Here we look at 10 point defects in crystals that contain indium. For each one the table gives density of states near the Fermi level and distance to the site's neighbours, calculated with PBE using GPAW 26.7.0.

```
crystal   crystal structure                      defect  DOS within 0.4 eV of the Fermi level (states/eV per atom)  mean distance to neighbours (Å)
In2BiSb                P4mm                      25% Sn                                                       0.42                             3.22
LaNbInC              P6_3mc                      25% Al                                                       0.66                             3.38
InH2F                P4/mmm  Cd-doped, cell of 32 atoms                                                       0.07                             1.91
AlInBAs3               P3m1  Hg-doped, cell of 24 atoms                                                       0.11                             2.61
In2SbP                  R3m  As-doped, cell of 28 atoms                                                       0.07                             2.72
Ti3InC                Pm-3m                      25% Mg                                                       0.70                             3.00
InBP2                   R3m  Hg-doped, cell of 28 atoms                                                       0.15                             2.49
LiInSn         half-Heusler  Ge-doped, cell of 24 atoms                                                       0.19                             2.87
LuInAu2             Heusler                    12.5% Al                                                       0.37                             2.83
InPbTe2                R-3m                    12.5% Cl                                                       0.43                             3.24
```

For the distance to the site's neighbours, the two ends of the range are LaNbInC with 25% Al and Cd-doped InH2F. LaNbInC with 25% Al sits at the top with 3.38 Å, and Cd-doped InH2F sits at the bottom with 1.91 Å. On the whole, a larger distance to the site's neighbours goes with a higher density of states near the Fermi level in this table. A few crystals may not follow this. The tendency does not hold everywhere. Take As-doped In2SbP and Hg-doped InBP2. The distance to the site's neighbours of As-doped In2SbP is 2.72 Å and that of Hg-doped InBP2 is 2.49 Å, so As-doped In2SbP has the larger distance to the site's neighbours. Even so, the density of states near the Fermi level of As-doped In2SbP is lower than that of Hg-doped InBP2, 0.07 states/eV per atom compared with 0.15 states/eV per atom.